**Calculated effective electron mass and effective hole mass of crystals that contain magnesium**

In the table, 7 crystals that contain magnesium appear with their effective electron mass and effective hole mass. Each value was calculated with PBEsol in VASP 6.6.1.

\begin{tabular}{lrr}
\hline
crystal & electron mass (mₑ) & hole mass (mₑ) \\
\hline
MgCrO4 (Cmcm) & 2.6 & 2.0 \\
Mg3CdSe2S2 (Pm) & 0.2 & 0.6 \\
MgZnAsI (P3m1) & 0.2 & 0.4 \\
Mg3ScGaO6 (R3m) & 0.5 & 1.2 \\
Mg4H7F (Amm2) & 0.5 & 1.3 \\
Mg2Cd2HgSe4S (Pm) & 0.1 & 0.2 \\
Mg3ZnHg2Se6 (P1) & 0.1 & 0.3 \\
\hline
\end{tabular}

At one end of the range stood MgCrO4, with an effective hole mass of 2.0 mₑ, the largest effective hole mass in the table. At the other end stood Mg2Cd2HgSe4S, with 0.2 mₑ. When the crystals were compared by effective hole mass and by effective electron mass, a larger effective hole mass was mostly matched by a larger effective electron mass. We split the table into the 3 crystals that contain selenium and the others. The mean effective hole mass was 0.4 mₑ for the first group and 1.2 mₑ for the second.